We consider 12 crystals of three elements. Their mean nearest-neighbour distance, formation energy and density, given in the table, are results of r2SCAN calculations carried out in VASP 6.6.1. Unlike the other columns, the mean atomic mass is not calculated but obtained from the formula of each crystal.

| crystal | structure | mean nearest-neighbour distance (Å) | formation energy (eV/atom) | mean atomic mass (u) | density (g/cm³) |
|---|---|---|---|---|---|
| VNiO3 | Cmcm | 1.82 | −2.0212 | 31.5 | 3.9 |
| HfP2S6 | Fdd2 | 2.08 | −0.8306 | 48.1 | 2.9 |
| Ca2CdH6 | I4/mmm | 2.08 | −0.3069 | 22.1 | 3.2 |
| CaHfN2 | P4/nmm | 2.11 | −1.6919 | 61.6 | 6.5 |
| Sc3In2N5 | C2/m | 2.25 | −1.2706 | 43.5 | 6.0 |
| Zr5Hf3N8 | P3m1 | 2.27 | −1.9557 | 69.0 | 9.7 |
| Co2PdSi6 | P-3m1 | 2.29 | −0.3389 | 43.6 | 5.4 |
| CaBe2Ge2 | P4/nmm | 2.49 | −0.3064 | 40.7 | 4.3 |
| ZnCu6Bi | Pmm2 | 2.54 | 0.1139 | 82.0 | 9.8 |
| Ta2Ni5Pd5 | Pmmm | 2.62 | −0.2403 | 99.0 | 12.2 |
| Ti3Cu5Mo2 | P3m1 | 2.63 | 0.1992 | 65.3 | 7.7 |
| MgZnTe2 | R-3m | 2.90 | −0.5678 | 86.2 | 5.7 |

Among these crystals, Ti3Cu5Mo2 has the highest formation energy and VNiO3 the lowest. On the whole, crystals with a larger mean nearest-neighbour distance also have a higher formation energy. One exception is Zr5Hf3N8. Its mean nearest-neighbour distance of 2.27 Å exceeds the 2.08 Å of Ca2CdH6, while its formation energy, at −1.9557 eV/atom, is lower than that of Ca2CdH6, at −0.3069 eV/atom. The 3 crystals that contain nitrogen have a mean formation energy of −1.6394 eV/atom, the others one of −0.4777 eV/atom.